The 6 crystals with the zinc-blende structure below are listed with their lattice parameter a and maximum zone-centre phonon frequency without LO shift, computed by revTPSS in VASP.

| crystal | a (Å) | max. phonon at Γ, no LO shift (cm⁻¹) |
|---|---|---|
| InSb | 6.55 | 170.9 |
| InAs | 6.12 | 204.7 |
| TiGe | 5.79 | 257.0 |
| GaAs | 5.67 | 259.9 |
| SiGe | 5.56 | 409.3 |
| PtGe | 5.56 | 233.9 |

The table shows a broad inverse relation between lattice parameter a and maximum zone-centre phonon frequency without LO shift: a larger lattice parameter a usually accompanies a lower maximum zone-centre phonon frequency without LO shift. Counter to this, GaAs combines a larger lattice parameter a than PtGe (5.67 Å against 5.56 Å) with a higher maximum zone-centre phonon frequency without LO shift (259.9 cm⁻¹ against 233.9 cm⁻¹). Crystals that contain germanium (3 in the table) average 5.64 Å in lattice parameter a, against 6.11 Å for the others.